Crystals of space group I-4: maximum zone-centre phonon frequency without LO shift, density, minimum optical phonon frequency and mean nearest-neighbour distance

The following table contains calculated maximum zone-centre phonon frequency without LO shift, density, minimum optical phonon frequency and mean nearest-neighbour distance for 11 crystals of space group I-4. The calculations used SevenNet-l3i5 as implemented in SevenNet.

| crystal | max. phonon at Γ, no LO shift (cm⁻¹) | density (g/cm³) | min. optical phonon at Γ (cm⁻¹) | mean nearest-neighbour distance (Å) |
|---|---|---|---|---|
| Na2AlBSe4 | 598.1 | 3.5 | 54 | 2.347 |
| ZnIn2S4 | 308.6 | 4.0 | 78 | 2.411 |
| YGaCu2S4 | 308.0 | 4.0 | 51 | 2.369 |
| Cu2ZnSnS4 | 315.2 | 4.5 | 69 | 2.341 |
| InAg2BS4 | 555.5 | 4.7 | 30 | 2.186 |
| LiScZrHfO6 | 820.7 | 5.5 | −237 | 2.145 |
| LaYScAlO6 | 730.8 | 5.5 | −174 | 2.028 |
| ZrHf2TiSe8 | 261.6 | 6.5 | −36 | 2.616 |
| LaScAlBiO6 | 703.9 | 7.0 | −144 | 2.047 |
| LiZrHfBiO6 | 793.3 | 7.2 | −262 | 2.166 |
| TaOsSb2O8 | 798.8 | 7.7 | −94 | 1.965 |

Crystals with a larger mean nearest-neighbour distance generally have a lower maximum zone-centre phonon frequency without LO shift. Contrary to this tendency, the maximum zone-centre phonon frequency without LO shift of LiScZrHfO6 (820.7 cm⁻¹) is higher than that of LaYScAlO6 (730.8 cm⁻¹), even though the mean nearest-neighbour distance of LiScZrHfO6 (2.145 Å) is larger than that of LaYScAlO6 (2.028 Å).

A negative entry in the phonon table represents an imaginary frequency, and the structure in this form is therefore not stable. Whether each of these crystals can be prepared is not determined by such calculations. Some are known only as theoretical structures.